**Calculated minimum direct gap and density for crystals that contain nitrogen**

We calculated the minimum direct gap and density of 9 crystals that contain nitrogen with r2SCAN, using VASP. The results are shown in the table below. Unlike the other columns, the mean atomic mass needs no calculation of this kind. We can work it out from the formula alone.

\begin{tabular}{lrrr}
\hline
crystal & minimum direct gap (eV) & mean atomic mass (u) & density (g/cm³) \\
\hline
Sn3N4 (P31c) & 0.73 & 59 & 5.774 \\
Ga2PN (Cm) & 0.34 & 46 & 4.962 \\
Sc2GaInN4 (P-42m) & 2.32 & 41 & 4.903 \\
Sc2In2BN5 (R3m) & 1.80 & 40 & 6.173 \\
Al2In2BN5 (I-4m2) & 1.42 & 36 & 5.372 \\
Sc5InN6 (P2/m) & 0.92 & 35 & 5.021 \\
YScAlN3 (C2/m) & 1.55 & 34 & 4.812 \\
Sc5GaN6 (P4/mmm) & 0.49 & 32 & 4.682 \\
TiNF (half-Heusler) & 2.61 & 27 & 4.568 \\
\hline
\end{tabular}

As a rule, crystals with a higher mean atomic mass also have a higher density, though the rule does not hold in every case. Ga2PN does not follow this pattern. Its mean atomic mass of 46 u is higher than the 40 u of Sc2In2BN5, yet its density, 4.962 g/cm³, is lower than that of Sc2In2BN5 (6.173 g/cm³). Density is the mean atomic mass divided by the volume per atom. For Ga2PN the volume per atom is 15.4 Å³, while for Sc2In2BN5 it is 10.8 Å³. This difference in volume explains why Ga2PN is less dense than Sc2In2BN5, even with its heavier atoms. A second exception appears when we compare Sc2GaInN4 with Al2In2BN5. The mean atomic mass of Sc2GaInN4 is 41 u, against 36 u for Al2In2BN5, yet its density of 4.903 g/cm³ is lower than the 5.372 g/cm³ of Al2In2BN5. Although the atoms in Sc2GaInN4 are heavier than those in Al2In2BN5, Sc2GaInN4 is still the less dense of the two. This follows from density being the mean atomic mass divided by the volume per atom: in Sc2GaInN4 each atom takes up 14.0 Å³, compared with 11.3 Å³. The density spans a range from 4.568 g/cm³ for TiNF up to 6.173 g/cm³ for Sc2In2BN5. These are the lowest and highest values in the table.